Table of Young's modulus, maximum zone-centre phonon frequency without LO shift and bulk modulus for crystals of three elements

For 20 crystals of three elements, the Young's modulus, maximum zone-centre phonon frequency without LO shift and bulk modulus listed here were obtained from calculations with MEAM, carried out in LAMMPS 22 Jul 2025.

<table>
<tr><th>crystal</th><th>structure</th><th>Young's modulus (GPa)</th><th>max. phonon at Γ, no LO shift (cm⁻¹)</th><th>bulk modulus (GPa)</th></tr>
<tr><td>Fe7Co5Ni2</td><td>Cmmm</td><td>137.08</td><td>304.98</td><td>203</td></tr>
<tr><td>Al2CoNi</td><td>P2_1</td><td>142.37</td><td>448.38</td><td>142</td></tr>
<tr><td>MnFeCo2</td><td>P2/m</td><td>158.93</td><td>290.45</td><td>192</td></tr>
<tr><td>Fe4CoNi3</td><td>P4mm</td><td>159.65</td><td>288.29</td><td>181</td></tr>
<tr><td>MnFe2Ni2</td><td>P4/mmm</td><td>160.11</td><td>265.47</td><td>168</td></tr>
<tr><td>Fe4CoNi</td><td>Amm2</td><td>178.35</td><td>301.29</td><td>190</td></tr>
<tr><td>Fe4CoNi</td><td>Pm</td><td>181.31</td><td>296.95</td><td>187</td></tr>
<tr><td>Fe4Co3Ni</td><td>Im-3m</td><td>185.53</td><td>306.10</td><td>211</td></tr>
<tr><td>MnFe2Co</td><td>Imm2</td><td>185.61</td><td>299.34</td><td>180</td></tr>
<tr><td>MnFe4Co2</td><td>Fmm2</td><td>186.88</td><td>301.92</td><td>186</td></tr>
<tr><td>MnFeNi6</td><td>Fm-3m</td><td>197.79</td><td>312.08</td><td>178</td></tr>
<tr><td>Fe6Co5Ni</td><td>Pmmm</td><td>200.29</td><td>302.35</td><td>210</td></tr>
<tr><td>MnCo3Ni</td><td>R3m</td><td>200.49</td><td>275.89</td><td>187</td></tr>
<tr><td>MnFe3Ni8</td><td>C2/m</td><td>210.27</td><td>296.95</td><td>179</td></tr>
<tr><td>MnFe2Co9</td><td>P4/mmm</td><td>211.35</td><td>278.17</td><td>204</td></tr>
<tr><td>FeCo2Ni</td><td>Pmm2</td><td>214.26</td><td>293.31</td><td>205</td></tr>
<tr><td>MnFe2Ni9</td><td>P-3m1</td><td>214.65</td><td>308.96</td><td>182</td></tr>
<tr><td>MnCo2Ni5</td><td>Cmmm</td><td>216.92</td><td>308.01</td><td>189</td></tr>
<tr><td>Fe2Co2Ni</td><td>C2/m</td><td>233.98</td><td>436.52</td><td>227</td></tr>
<tr><td>Fe2Co3Ni3</td><td>Pmmm</td><td>238.84</td><td>302.15</td><td>206</td></tr>
</table>

For the crystals listed, knowledge of the maximum zone-centre phonon frequency without LO shift gives little indication of the Young's modulus. The Young's modulus of Fe7Co5Ni2 is 137.08 GPa, that of Fe6Co5Ni is 200.29 GPa, even though the two crystals hardly differ in maximum zone-centre phonon frequency without LO shift (304.98 cm⁻¹ and 302.35 cm⁻¹). Of the crystals in the table, Al2CoNi has the highest maximum zone-centre phonon frequency without LO shift, at 448.38 cm⁻¹, and MnFe2Ni2 the lowest, at 265.47 cm⁻¹.